The density of states near the Fermi level and work function reported here for 7 films with (110) faces are calculated values. I obtained them with PBE, as implemented in VASP 6.6.1, and list them in the table. The crystal structures were relaxed beforehand with PBEsol.

```
crystal        crystal structure    film  DOS within 0.2 eV of the Fermi level (states/eV per atom)  work function (eV)
WSiGe(110)                  I4mm   6.9 Å                                                        0.7                 4.3
TiAlCoCu(110)               P4mm   7.9 Å                                                        0.7                 4.2
AlIr(110)              CsCl type   8.5 Å                                                        0.4                 5.1
LiZn(110)              CsCl type   8.6 Å                                                        0.5                 3.3
ScRu(110)              CsCl type  11.2 Å                                                        0.8                 4.0
AlFe(110)              CsCl type  10.1 Å                                                        1.0                 4.6
Fe(110)                      bcc   9.9 Å                                                        1.2                 4.8
```

Knowing the work function of a crystal here gives no clear indication of its density of states near the Fermi level. Of the crystals in the table, 3 contain aluminium. Their work function averages 4.6 eV, against 4.1 eV for all others.